For 10 point defects in crystals that contain oxygen, the table gives the maximum atomic spin moment and gap between filled and empty levels that DD-r2SCANH calculations in the unnamed plane-wave code yield. The crystal structures come from an earlier relaxation with HSE06.

| crystal | crystal structure | defect | max. spin moment of an atom (μB) | gap between filled and empty levels (eV) |
|---|---|---|---|---|
| GeO2 | P3_121 | V-doped, cell of 27 atoms | 0.8 | 5.435 |
| LaVO4 | P2_1/c | Hf-doped, cell of 24 atoms | 0.8 | 3.506 |
| La2MgHfO6 | P2_1/c | N-doped, cell of 40 atoms | 0.7 | 3.493 |
| Y2Si2O7 | C2/m | B-doped, cell of 33 atoms | 0.7 | 4.655 |
| MoBi6O12 | R-3 | Ge-doped, cell of 57 atoms | 0.5 | 2.200 |
| Sr2SnO4 | Cmce | P-doped, cell of 28 atoms | 0.5 | 2.499 |
| Cd5S4O | I-4m2 | P-doped, cell of 30 atoms | 0.5 | 1.334 |
| LuVO4 | I4_1/amd | 12.5% P | 0.4 | 2.495 |
| Al2O3 | Pbcn | Sn-doped, cell of 40 atoms | 0.2 | 2.699 |
| ZrO2 | Pca2_1 | Sb-doped, cell of 48 atoms | 0.2 | 1.970 |

The gap between filled and empty levels ranges from 1.334 eV for P-doped Cd5S4O to 5.435 eV for V-doped GeO2. In most cases, a crystal with a larger maximum atomic spin moment also shows a larger gap between filled and empty levels. The tendency does not hold for P-doped Cd5S4O and Sn-doped Al2O3. Although P-doped Cd5S4O has a larger maximum atomic spin moment (0.5 μB against 0.2 μB), its gap between filled and empty levels is smaller than that of Sn-doped Al2O3 (1.334 eV against 2.699 eV).